# Elemental crystals compared by maximum zone-centre phonon frequency without LO shift, volume per atom and minimum optical phonon frequency

The following table collects calculated maximum zone-centre phonon frequency without LO shift, volume per atom and minimum optical phonon frequency for 15 elemental crystals. We obtain them with PET-OMAD-S in UPET 0.3.1.

```
crystal        max. phonon at Γ, no LO shift (cm⁻¹)  volume per atom (Å³)  min. optical phonon at Γ (cm⁻¹)
Bi (R-3m)                                      91.3                 34.41                             64.2
Sn (Ia-3)                                     174.5                 31.31                             18.6
Sb (R-3m)                                     135.5                 29.77                             92.0
In (P6_3/mmc)                                 112.0                 25.64                             19.5
Hf (hcp)                                      115.7                 21.71                             76.2
Ga (Cmce)                                     236.6                 19.08                             72.5
Nb (Fd-3m)                                    308.4                 18.25                            110.4
Au (P6_3/mmc)                                 145.1                 16.94                             28.1
Al (P6_3/mmc)                                 315.1                 16.24                             98.5
P (R-3m)                                      307.1                 14.93                            237.2
Pd (hcp)                                      225.0                 14.60                             76.0
Ir (R-3m)                                     183.4                 14.04                            111.2
Rh (R-3m)                                     221.0                 13.48                            131.5
Cu (R-3m)                                     226.6                 11.33                             92.6
C (Ia-3)                                     1322.7                  5.51                            812.7
```

Crystals with a larger volume per atom mostly have a lower minimum optical phonon frequency. Sb runs against this tendency: its volume per atom is larger than that of Au (29.77 Å³ against 16.94 Å³), yet its minimum optical phonon frequency is higher (92.0 cm⁻¹ against 28.1 cm⁻¹). Of all entries, Bi has the largest volume per atom, at 34.41 Å³, and C the smallest volume per atom, at 5.51 Å³.